Here we report calculated bulk modulus, density of states near the Fermi level and mean nearest-neighbour distance for 8 crystals of space group I-4m2. All values come from PBEsol calculations run in the unnamed code.

\begin{tabular}{lrrr}
\hline
crystal & bulk modulus (GPa) & DOS within 0.2 eV of the Fermi level (states/eV per atom) & mean nearest-neighbour distance (Å) \\
\hline
InAgAu2 & 128 & 0.292 & 2.886 \\
SrCuAuGe2 & 82 & 0.314 & 2.692 \\
LaCuAuGe2 & 106 & 0.267 & 2.659 \\
Cu2AgPt & 179 & 0.349 & 2.657 \\
CaCoNiGe2 & 101 & 0.641 & 2.478 \\
Ga3Sb2N & 70 & 0.323 & 2.346 \\
TaNb2VC4 & 324 & 0.432 & 2.168 \\
TiMoC & 212 & 0.585 & 2.032 \\
\hline
\end{tabular}

Of all the entries, InAgAu2 reaches the largest mean nearest-neighbour distance (2.886 Å), while TiMoC has the smallest mean nearest-neighbour distance (2.032 Å). Crystals with a higher density of states near the Fermi level mostly show a smaller mean nearest-neighbour distance, although not every pair need follow this. One departure concerns CaCoNiGe2 and TaNb2VC4. With 0.641 states/eV per atom, CaCoNiGe2 has a higher density of states near the Fermi level than TaNb2VC4 with 0.432 states/eV per atom, but its mean nearest-neighbour distance is larger: 2.478 Å compared with 2.168 Å.